Calculated change in volume per atom and gap between filled and empty levels of manganese-doped crystals

For 17 manganese-doped crystals, the change in volume per atom and gap between filled and empty levels were computed at the PBE level with VASP. The results are collected in the table.

<table>
<tr><th>crystal</th><th>crystal structure</th><th>defect</th><th>change in volume (%)</th><th>gap between filled and empty levels (eV)</th></tr>
<tr><td>FeS2</td><td>Pa-3</td><td>Mn-doped, cell of 24 atoms</td><td>0.871</td><td>0.27</td></tr>
<tr><td>NaCoO2</td><td>P6_3/mmc</td><td>Mn-doped, cell of 32 atoms</td><td>0.842</td><td>0.00</td></tr>
<tr><td>GaAlN2</td><td>P3m1</td><td>Mn-doped, cell of 32 atoms</td><td>0.785</td><td>0.00</td></tr>
<tr><td>MgZn5O6</td><td>R3</td><td>Mn-doped, cell of 24 atoms</td><td>0.739</td><td>0.00</td></tr>
<tr><td>TiVO3</td><td>R-3</td><td>Mn-doped, cell of 40 atoms</td><td>0.566</td><td>0.25</td></tr>
<tr><td>MgZnO2</td><td>R3m</td><td>Mn-doped, cell of 28 atoms</td><td>0.556</td><td>0.33</td></tr>
<tr><td>MgZn4O5</td><td>R3m</td><td>Mn-doped, cell of 30 atoms</td><td>0.533</td><td>0.00</td></tr>
<tr><td>MgZn2O3</td><td>Imm2</td><td>Mn-doped, cell of 30 atoms</td><td>0.518</td><td>0.15</td></tr>
<tr><td>Mg2ZnCdS4</td><td>I-42m</td><td>Mn-doped, +1.2% biaxial strain in the (001) plane, cell of 32 atoms</td><td>0.349</td><td>1.62</td></tr>
<tr><td>GaN</td><td>wurtzite</td><td>Mn-doped, cell of 36 atoms</td><td>0.119</td><td>0.00</td></tr>
<tr><td>ScFeBi2O6</td><td>R3</td><td>Mn-doped, cell of 40 atoms</td><td>-0.047</td><td>0.25</td></tr>
<tr><td>BiFeO3</td><td>R3c</td><td>Mn-doped, cell of 30 atoms</td><td>-0.258</td><td>0.18</td></tr>
<tr><td>Rh2S3</td><td>R-3c</td><td>Mn-doped, cell of 30 atoms</td><td>-0.427</td><td>0.00</td></tr>
<tr><td>RuAs2</td><td>Pnnm</td><td>Mn-doped, cell of 24 atoms</td><td>-0.750</td><td>0.00</td></tr>
<tr><td>ScZnInO4</td><td>Imma</td><td>Mn-doped, cell of 28 atoms</td><td>-1.129</td><td>0.07</td></tr>
<tr><td>LiH</td><td>rock salt</td><td>Mn-doped, cell of 54 atoms</td><td>-1.617</td><td>0.93</td></tr>
<tr><td>ScF3</td><td>ReO3 type</td><td>Mn-doped, cell of 32 atoms</td><td>-1.659</td><td>0.00</td></tr>
</table>

Of all entries, the change in volume per atom is largest for Mn-doped FeS2 (0.871 %) and smallest for Mn-doped ScF3 (-1.659 %). For these crystals, the change in volume per atom cannot be judged from the gap between filled and empty levels, as no clear trend is seen. For the 3 crystals that contain scandium, the change in volume per atom averages -0.945 %, whereas the remaining crystals average 0.202 %.